**Table of formation energy, mean nearest-neighbour distance and density for crystals that contain zirconium**

This table holds calculated values, not measured ones: the formation energy, mean nearest-neighbour distance and density of 11 crystals that contain zirconium, obtained with MACE-MPA-0 in MACE 0.3.16.

| crystal | structure | formation energy (eV/atom) | mean nearest-neighbour distance (Å) | density (g/cm³) |
|---|---|---|---|---|
| ZrTiW12 | Cmmm | 0.010 | 2.74 | 16.95 |
| ZrNiSi4 | P2/c | -0.302 | 2.30 | 4.73 |
| Zr3Sn | Pm-3n | -0.390 | 2.88 | 7.44 |
| Zr2NiPtSn2 | R3m | -0.839 | 2.66 | 9.05 |
| ZrWN2 | P4/mmm | -0.843 | 2.24 | 11.14 |
| Zr2V3C2N3 | I4mm | -0.925 | 2.06 | 6.26 |
| ZrTi3V2N6 | Pmm2 | -1.484 | 2.08 | 5.95 |
| ZrHfSn2O8 | Pmm2 | -2.542 | 2.00 | 4.15 |
| Zr2SiPbO8 | I-4m2 | -2.605 | 1.90 | 5.84 |
| ZrTi2NbO8 | P-4m2 | -3.016 | 1.98 | 5.20 |
| ZrSiO4 | C2/m | -3.092 | 1.76 | 4.05 |

I find the highest density for ZrTiW12, 16.95 g/cm³, and the lowest for ZrSiO4, 4.05 g/cm³. On the whole, the mean nearest-neighbour distance is larger where the density is higher, though not in every case. Zr2V3C2N3 and ZrNiSi4 go against this: with 6.26 g/cm³ against 4.73 g/cm³, Zr2V3C2N3 has the higher density, while its mean nearest-neighbour distance (2.06 Å) is smaller than that of ZrNiSi4 (2.30 Å). If I take the 4 crystals that contain oxygen, their densities average 4.81 g/cm³. For the rest of the table the average is 8.79 g/cm³. Whether all of these crystals can be made is not something these calculations reveal, and some exist only on paper.